Computed mean nearest-neighbour distance and density of crystals that contain germanium

Using MACE with MACE-MPA-0, we calculated the mean nearest-neighbour distance and density of 11 crystals that contain germanium, and the results are collected in the table. Mean atomic mass is not a calculated result but follows from the chemical formula.

| crystal | structure | mean nearest-neighbour distance (Å) | mean atomic mass (u) | density (g/cm³) |
|---|---|---|---|---|
| Zr2SiGeTe8 | Pmmm | 2.79 | 108.7 | 5.7 |
| TiGeO4 | P321 | 1.78 | 30.7 | 2.5 |
| Si3GeO8 | R3m | 1.62 | 23.7 | 2.2 |
| HfSi2GeO8 | P2 | 1.83 | 36.3 | 5.7 |
| Mg2GeTe2O2 | Cm | 2.12 | 58.3 | 4.5 |
| Ge3P4 | P-43m | 2.37 | 48.8 | 3.9 |
| Ge3SnSe4 | Pm-3m | 2.88 | 81.6 | 5.7 |
| SiGe | P6_3mc | 2.42 | 50.4 | 3.8 |
| Zr3GeO8 | I-42m | 1.97 | 39.5 | 5.8 |
| Ge5C | P3m1 | 2.23 | 62.5 | 5.4 |
| FeSiGe | Fmmm | 2.47 | 52.2 | 6.5 |

At 2.88 Å, the mean nearest-neighbour distance of Ge3SnSe4 is the largest listed. Si3GeO8 sits at the other end with 1.62 Å. Across the table, mean nearest-neighbour distance mostly increases along with mean atomic mass, so a higher mean atomic mass tends to mean a larger mean nearest-neighbour distance. Consider Mg2GeTe2O2 and Ge3P4. Although the mean atomic mass of Mg2GeTe2O2 is higher (58.3 u against 48.8 u), its mean nearest-neighbour distance is smaller: 2.12 Å against 2.37 Å.

Whether every one of these crystals can be made is not shown by calculations like these, and some exist only on paper.